### Results for films with (100) faces: electron affinity and band gap

The table lists 9 films with (100) faces with their electron affinity and band gap. All values were calculated with rev-vdW-DF2 in CP2K 2026.2. Before these calculations, the structures had been relaxed with PBE.

| crystal | crystal structure | film | electron affinity (eV) | band gap (eV) |
|---|---|---|---|---|
| BaClF(100) | P4/nmm | 6.6 Å | 1.633 | 4.5 |
| Al2O3(100) | C2/m | 17.4 Å | 2.713 | 4.3 |
| Sr2ZrSnO6(100) | P4/mbm | 5.8 Å | 3.078 | 2.6 |
| Si2Ge3Sn(100) | Pmn2_1 | 6.2 Å, H-capped | 3.463 | 1.4 |
| YSc4N5(100) | C2/m | 9.4 Å | 3.466 | 0.6 |
| TlBiSeS(100) | C2/m | 7.5 Å | 3.616 | 0.9 |
| Al2In3Sb3As2(100) | Imm2 | 8.9 Å | 4.011 | 0.7 |
| Al2InP3(100) | Cmc2_1 | 17.9 Å | 4.011 | 1.7 |
| Si2Ge2SnC(100) | Imm2 | 3.8 Å | 4.224 | 0.9 |

The largest electron affinity belongs to Si2Ge2SnC(100), at 4.224 eV. The smallest belongs to BaClF(100), at 1.633 eV. Crystals with a larger band gap mostly have a smaller electron affinity. Al2InP3(100) and YSc4N5(100) go against this. Al2InP3(100) has a larger band gap (1.7 eV against 0.6 eV), yet its electron affinity is larger (4.011 eV against 3.466 eV).